Table of minimum direct gap, density and formation energy for crystals that contain barium

With VASP, the minimum direct gap, density and formation energy were computed at the r2SCAN level for 18 crystals that contain barium, which are collected in the following table.

| crystal | minimum direct gap (eV) | density (g/cm³) | formation energy (eV/atom) |
|---|---|---|---|
| BaZr2PbO6 (Pmm2) | 4.06 | 6.989 | -3.20 |
| Ba2ScNbO6 (Fm-3m) | 3.22 | 6.027 | -3.47 |
| BaTi2SnO6 (Amm2) | 2.25 | 5.765 | -2.96 |
| BaAsH (R3m) | 1.45 | 4.479 | -0.91 |
| BaSrZrTiO6 (P4mm) | 2.60 | 5.650 | -3.53 |
| BaSrTi2O6 (R3m) | 2.48 | 5.544 | -3.47 |
| BaCaF4 (R-3m) | 7.21 | 4.186 | -4.15 |
| BaMgAsF (P4/nmm) | 1.95 | 4.584 | -2.34 |
| BaZr2PbO6 (Cm) | 4.32 | 6.993 | -3.20 |
| BaSO4 (Cmcm) | 6.46 | 3.825 | -2.46 |
| Ba3GeSe4 (P4/mmm) | 1.42 | 4.928 | -1.70 |
| BaWO4 (I4_1/amd) | 4.96 | 5.514 | -2.84 |
| Ba3NiO4 (I4/mmm) | 1.98 | 6.425 | -2.35 |
| Ba2YInSe5 (Cmc2_1) | 1.62 | 5.301 | -1.93 |
| Ba4Y2ScGaSe10 (Cm) | 1.47 | 5.080 | -2.07 |
| BaSc2B2O7 (R32) | 4.64 | 2.805 | -3.20 |
| BaTi2PbO6 (Pmm2) | 2.59 | 6.880 | -3.00 |
| BaLiTiNbO6 (F-43m) | 2.09 | 5.080 | -3.05 |

At the upper end of the range of minimum direct gap lies BaCaF4 with 7.21 eV. At the lower end lies Ba3GeSe4 with 1.42 eV. The formation energy and the minimum direct gap largely run in opposite directions: the larger the minimum direct gap, the lower the formation energy in most cases.

One deviation is found for BaSO4 and BaSrTi2O6. The minimum direct gap is 6.46 eV for BaSO4 and 2.48 eV for BaSrTi2O6, while the formation energy is -2.46 eV/atom and -3.47 eV/atom, so the formation energy of BaSO4 is higher despite its larger minimum direct gap. A further exception is found for BaWO4 and BaSrZrTiO6: the minimum direct gap of BaWO4 is larger (4.96 eV against 2.60 eV), yet its formation energy is higher (-2.84 eV/atom against -3.53 eV/atom). When the table is divided into the 3 crystals that contain selenium and the rest, mean values of the minimum direct gap of 1.50 eV and 3.48 eV are found.

Calculations like these leave open whether all of the crystals can be made, and some of them exist only on paper.